### Computed maximum zone-centre phonon frequency without LO shift and mean nearest-neighbour distance of selected crystals that contain yttrium

This table contains 13 crystals that contain yttrium together with their maximum zone-centre phonon frequency without LO shift and mean nearest-neighbour distance, each calculated with PET-OMat-S as implemented in UPET.

| crystal | structure | max. phonon at Γ, no LO shift (cm⁻¹) | mean nearest-neighbour distance (Å) |
|---|---|---|---|
| Y2NiSiO6 | P4/mmm | 892.43 | 1.9491 |
| YScAl2N4 | P4mm | 791.46 | 1.9979 |
| Ba2YNbO6 | Fm-3m | 773.98 | 2.2483 |
| YNbO4 | Cmmm | 757.56 | 2.0502 |
| YScAlN3 | Cmmm | 741.87 | 2.1041 |
| Y2MnFeO6 | P-6m2 | 712.99 | 2.0231 |
| Y2Sc5AlN8 | C222 | 688.82 | 2.2459 |
| YSc7N8 | P2/m | 635.84 | 2.2601 |
| YSc4N5 | C2/m | 601.46 | 2.2403 |
| Y2MgAu2Sn | P3m1 | 252.30 | 2.8675 |
| Y2Pt2SiTe | R3m | 249.24 | 2.7200 |
| Y2Sc3InSb6 | Cm | 208.51 | 2.9862 |
| Y4ScAs5 | I4/m | 197.13 | 2.8421 |

In general, the maximum zone-centre phonon frequency without LO shift is lower where the mean nearest-neighbour distance is larger. One deviation concerns Ba2YNbO6 and Y2MnFeO6: with 2.2483 Å against 2.0231 Å, Ba2YNbO6 has the larger mean nearest-neighbour distance, yet its maximum zone-centre phonon frequency without LO shift, 773.98 cm⁻¹, is higher than the 712.99 cm⁻¹ of Y2MnFeO6. The largest mean nearest-neighbour distance in the table is found for Y2Sc3InSb6, with 2.9862 Å. The smallest mean nearest-neighbour distance is that of Y2NiSiO6, with 1.9491 Å.